Maximum zone-centre phonon frequency without LO shift and mean nearest-neighbour distance of crystals that contain lutetium

The following table collects maximum zone-centre phonon frequency without LO shift and mean nearest-neighbour distance for 15 crystals that contain lutetium. These are calculated values, obtained with PBE using the unnamed plane-wave code. Whether all of these crystals can be made is a question that calculations of this kind leave open, and some of them exist only on paper.

\begin{tabular}{lrrr}
\hline
crystal & structure & max. phonon at Γ, no LO shift (cm⁻¹) & mean nearest-neighbour distance (Å) \\
\hline
Lu4Ti3O12 & R-3 & 741.37 & 2.01 \\
LuYAl2O6 & P-3m1 & 818.03 & 1.94 \\
LuGa3O6 & Cm & 752.15 & 1.90 \\
RbLuTi2O6 & Amm2 & 725.02 & 2.00 \\
LuCrO3 & Pnma & 624.13 & 2.04 \\
NaLuO2 & R-3m & 484.42 & 2.32 \\
LuHf & WC type & 112.35 & 3.25 \\
BaLiLuTeO6 & F-43m & 722.12 & 2.12 \\
LuTiSi & P4/nmm & 302.13 & 2.77 \\
LuMnCoSi2 & I-4m2 & 394.01 & 2.44 \\
LuScTa2O8 & C2 & 791.02 & 1.96 \\
LuGaO3 & Imm2 & 729.55 & 2.02 \\
LaLuO3 & R-3c & 627.24 & 2.24 \\
LuNi2Ge2 & I4/mmm & 260.23 & 2.50 \\
Lu3InS4 & Pm-3m & 243.97 & 2.75 \\
\hline
\end{tabular}

If we compare the mean nearest-neighbour distance with the maximum zone-centre phonon frequency without LO shift, we see a general tendency for a larger mean nearest-neighbour distance to come with a lower maximum zone-centre phonon frequency without LO shift. An exception is Lu4Ti3O12. Its mean nearest-neighbour distance (2.01 Å) is larger than that of RbLuTi2O6 (2.00 Å), while its maximum zone-centre phonon frequency without LO shift (741.37 cm⁻¹) is higher than that of RbLuTi2O6 (725.02 cm⁻¹). The mean nearest-neighbour distance of LuHf, 3.25 Å, is the largest in the table, while that of LuGa3O6, 1.90 Å, is the smallest.